## Calculated band gap and mean nearest-neighbour distance of crystals that contain caesium

The values in the table are not measured but calculated: band gap and mean nearest-neighbour distance for 6 crystals that contain caesium, obtained with r2SCAN in VASP.

```
crystal              band gap (eV)  mean nearest-neighbour distance (Å)
Cs2NaBiI6 (Fm-3m)             2.55                               3.3306
CsPbICl2 (P4/mmm)             1.90                               3.1513
Cs2PbSe3 (C2/m)               1.34                               2.9422
Cs2GaTlCl6 (P4/mmm)           0.00                               2.8032
CsGa7 (R-3m)                  0.00                               2.7243
CsRe2BiO8 (P-3m1)             0.00                               1.9409
```

In this set, no crystal has a mean nearest-neighbour distance above that of Cs2NaBiI6 (3.3306 Å), and none has one below that of CsRe2BiO8 (1.9409 Å). On the whole, a larger mean nearest-neighbour distance goes with a larger band gap in this table.